Calculated lattice parameter a, density of states near the Fermi level, formation energy and density of crystals of space group Fm-3m that contain oxygen

Calculations with HSE06 in the unnamed plane-wave code gave the lattice parameter a, density of states near the Fermi level, formation energy and density shown here. The set covers 9 crystals of space group Fm-3m that contain oxygen.

| crystal | a (Å) | DOS within 0.2 eV of the Fermi level (states/eV per atom) | formation energy (eV/atom) | density (g/cm³) |
|---|---|---|---|---|
| Mg2Sc6O | 9.1044 | 0.70 | −0.67 | 2.943 |
| KBaHf2O6 | 8.3315 | 0.52 | −2.92 | 7.229 |
| Ba2ZrTaO6 | 8.2739 | 0.17 | −3.17 | 7.538 |
| Ba2HfTaO6 | 8.2535 | 0.18 | −3.17 | 8.625 |
| Ba2TiTaO6 | 8.0715 | 0.19 | −3.12 | 7.572 |
| KBaTa2O6 | 8.0701 | 0.15 | −2.86 | 8.016 |
| Ba2LiRuO6 | 8.0377 | 0.47 | −1.77 | 6.123 |
| KBaTi2O6 | 7.9017 | 0.23 | −2.71 | 4.957 |
| KBaV2O6 | 7.6689 | 0.18 | −2.41 | 5.512 |

A higher density usually goes with a lower formation energy in this table. Compare KBaTa2O6 and Ba2ZrTaO6. KBaTa2O6 has the higher density, 8.016 g/cm³ against 7.538 g/cm³. Its formation energy, −2.86 eV/atom, is still higher than the −3.17 eV/atom of Ba2ZrTaO6. Among the 4 crystals that contain tantalum, the mean formation energy is −3.08 eV/atom. Among the others it is −2.10 eV/atom.